**Summary of mean nearest-neighbour distance, linear thermal expansion coefficient at 300 K and shear modulus for crystals that contain strontium**

Below are the mean nearest-neighbour distance, linear thermal expansion coefficient at 300 K and shear modulus of 7 crystals that contain strontium. All values were calculated with PBEsol in VASP 6.6.1.

| crystal | mean nearest-neighbour distance (Å) | linear thermal expansion at 300 K (×10⁻⁶/K) | shear modulus (GPa) |
|---|---|---|---|
| SrClF (P4/nmm) | 2.669 | 22 | 26.78 |
| BaSr3F8 (Pm-3m) | 2.524 | 18 | 31.76 |
| Sr2TeSe (P4/mmm) | 3.212 | 16 | 24.80 |
| Sr3CaS4 (Pm-3m) | 2.951 | 14 | 36.00 |
| SrGa2H2 (P-3m1) | 1.864 | 18 | 47.09 |
| Sr3PbO (Pm-3m) | 2.775 | 16 | 37.70 |
| Ba3Sr (Fm-3m) | 4.182 | 20 | 6.16 |

Ba3Sr had the largest mean nearest-neighbour distance, 4.182 Å, and SrGa2H2 the smallest, 1.864 Å. Crystals with a higher shear modulus mostly had a smaller mean nearest-neighbour distance. Sr3CaS4 and SrClF went against this. Sr3CaS4 had the higher shear modulus, 36.00 GPa against 26.78 GPa, but its mean nearest-neighbour distance, 2.951 Å, was larger than the 2.669 Å of SrClF.